In this exercise we look at 6 crystals that contain germanium. For each one, the elastic constant C33 and mean nearest-neighbour distance were calculated with SevenNet-0, using SevenNet.

```json
[
  {"crystal": "Si3Ge (R3m)", "C33 (GPa)": 141, "mean nearest-neighbour distance (Å)": 2.38},
  {"crystal": "ZrHfGe2O8 (I-4m2)", "C33 (GPa)": 403, "mean nearest-neighbour distance (Å)": 1.83},
  {"crystal": "Si2Ge3Sn (I-4m2)", "C33 (GPa)": 84, "mean nearest-neighbour distance (Å)": 2.47},
  {"crystal": "Zr3Ge3N8 (R-3m)", "C33 (GPa)": 352, "mean nearest-neighbour distance (Å)": 2.07},
  {"crystal": "Sr2ZrGeS6 (P-3m1)", "C33 (GPa)": 87, "mean nearest-neighbour distance (Å)": 2.56},
  {"crystal": "GeSnCO (P3m1)", "C33 (GPa)": 145, "mean nearest-neighbour distance (Å)": 2.12}
]
```

The elastic constant C33 ranges from 84 GPa for Si2Ge3Sn up to 403 GPa for ZrHfGe2O8. Now compare elastic constant C33 with mean nearest-neighbour distance. On the whole, the crystals with a higher elastic constant C33 are the ones whose mean nearest-neighbour distance is smaller. An exception appears with Sr2ZrGeS6 and Si2Ge3Sn. Although Sr2ZrGeS6 has the higher elastic constant C33 (87 GPa against 84 GPa), its mean nearest-neighbour distance of 2.56 Å is larger than the 2.47 Å of Si2Ge3Sn. These calculations say nothing about whether each crystal can be made, and a few exist only on paper.